### Band gaps of crystals that contain yttrium

This exercise uses 10 crystals that contain yttrium. Their band gaps come from calculations with PBE in SIESTA 5.4.2. The atomic positions and cells had already been relaxed with PBEsol. The mean atomic mass is not a calculated result. It follows from the formula. The calculations say nothing about whether each crystal can actually be made. Some of them exist only on paper.

| crystal | structure | mean atomic mass (u) | band gap (eV) |
|---|---|---|---|
| YAl2GaO6 | R3 | 30.86 | 4.3 |
| YSc3AlInN6 | Pmm2 | 37.47 | 0.8 |
| YSc2Ga3N6 | P3m1 | 39.34 | 0.7 |
| YInBN3 | C2/m | 42.76 | 0.0 |
| Y2ScInO6 | R3 | 43.36 | 3.9 |
| LaYFe2O6 | I-42m | 43.55 | 0.0 |
| Y3GaN4 | Cmmm | 49.06 | 0.6 |
| Y3InN4 | Pm-3m | 54.70 | 0.0 |
| Y2AlGaAs4 | Cm | 71.78 | 0.5 |
| Y2AlGaPt8 | Cmmm | 152.93 | 0.0 |

The mean atomic mass and the band gap mostly move in opposite ways. A crystal with a higher mean atomic mass usually has a smaller band gap. Not every pair follows the trend. Take Y3GaN4 and YInBN3, with a mean atomic mass of 49.06 u and 42.76 u. The band gap values are 0.6 eV and 0.0 eV. So the band gap of Y3GaN4 is larger, against the trend. Compare YInBN3 with Y2ScInO6. The mean atomic mass is almost equal, 42.76 u and 43.36 u. But the band gap is 0.0 eV for YInBN3 and 3.9 eV for Y2ScInO6. 3 crystals in the table contain oxygen. Their mean band gap is 2.7 eV. The other crystals have a mean band gap of 0.4 eV.